We ran PBE calculations in ABINIT 10.8.3 on 10 crystals that contain germanium, and what you see in the table are the resulting volume per atom and density. The mean atomic mass is set by the formula alone, and the calculations don't enter into it.

| crystal | volume per atom (Å³) | mean atomic mass (u) | density (g/cm³) |
|---|---|---|---|
| Ti3Pt3SiGe2 (P3m1) | 17.6 | 100.24 | 9.440 |
| WSi2GeO8 (Pm) | 9.2 | 36.72 | 6.624 |
| GeSnO4 (P-42_1m) | 11.1 | 42.56 | 6.347 |
| GeSnO4 (Cmmm) | 11.2 | 42.56 | 6.331 |
| TiGe (P4/nmm) | 16.6 | 60.25 | 6.013 |
| GeSnO3 (cubic perovskite) | 13.4 | 47.87 | 5.941 |
| SiGe3O8 (Pmm2) | 9.2 | 31.16 | 5.614 |
| GeO2 (P3_221) | 14.4 | 34.88 | 4.030 |
| SiGe (zinc blende) | 21.9 | 50.36 | 3.811 |
| Li8Ge2SO7 (Pm) | 10.9 | 19.16 | 2.915 |

The 7 crystals that contain oxygen have a mean volume per atom of 11.3 Å³, and the rest have one of 18.7 Å³. A crystal with a higher mean atomic mass here usually also has a larger volume per atom, though it isn't a strict rule. If you compare GeSnO4 (P-42_1m) with GeO2, it goes against the trend. GeSnO4 (P-42_1m) has the higher mean atomic mass (42.56 u against 34.88 u), and still its volume per atom (11.1 Å³) is smaller than that of GeO2 (14.4 Å³).